**Calculated degree of spin polarisation near the Fermi level, Drude plasma energy and basal-plane product of resistivity and mean free path of crystals of space group R3m**

The table lists the degree of spin polarisation near the Fermi level, Drude plasma energy and basal-plane product of resistivity and mean free path of 14 crystals of space group R3m, calculated with PBE in VASP.

| crystal | degree of spin polarisation (%) | Drude plasma energy (eV) | basal-plane product of resistivity and mean free path (×10⁻¹⁶ Ω m²) |
|---|---|---|---|
| NbCrCN | 26.40 | 4.23 | 12.561 |
| ZrCrCN | 52.70 | 4.49 | 12.384 |
| Ti2AlCo | 13.28 | 2.89 | 12.092 |
| AlCoCu2 | 42.55 | 5.13 | 11.302 |
| TiCrCN | 42.76 | 4.92 | 10.522 |
| Al3CoAg | 34.01 | 6.14 | 9.987 |
| Al2CoCu | 46.77 | 5.47 | 9.510 |
| Al2CoNi | 47.09 | 5.15 | 8.489 |
| AlCoNi2 | 49.86 | 4.74 | 7.867 |
| AlNiCu3 | 18.71 | 5.75 | 7.781 |
| Co2Cu2Ag | 66.49 | 6.41 | 6.772 |
| Co2Cu2Pt | 66.80 | 6.08 | 6.215 |
| CoNi2Pd | 73.18 | 6.04 | 5.154 |
| CoNi2Pt | 72.44 | 6.15 | 4.998 |

The highest degree of spin polarisation near the Fermi level here belongs to CoNi2Pd (73.18 %), and the lowest to Ti2AlCo (13.28 %). On the whole, the basal-plane product of resistivity and mean free path tends to be smaller where the degree of spin polarisation near the Fermi level is higher. The tendency does not hold for ZrCrCN and AlNiCu3. Although ZrCrCN has a higher degree of spin polarisation near the Fermi level (52.70 %, against 18.71 % for AlNiCu3), its basal-plane product of resistivity and mean free path of 12.384 ×10⁻¹⁶ Ω m² is larger than the 7.781 ×10⁻¹⁶ Ω m² of AlNiCu3. Averaged over the 7 crystals that contain aluminium, the degree of spin polarisation near the Fermi level is 36.04 %, compared with 57.25 % for the others.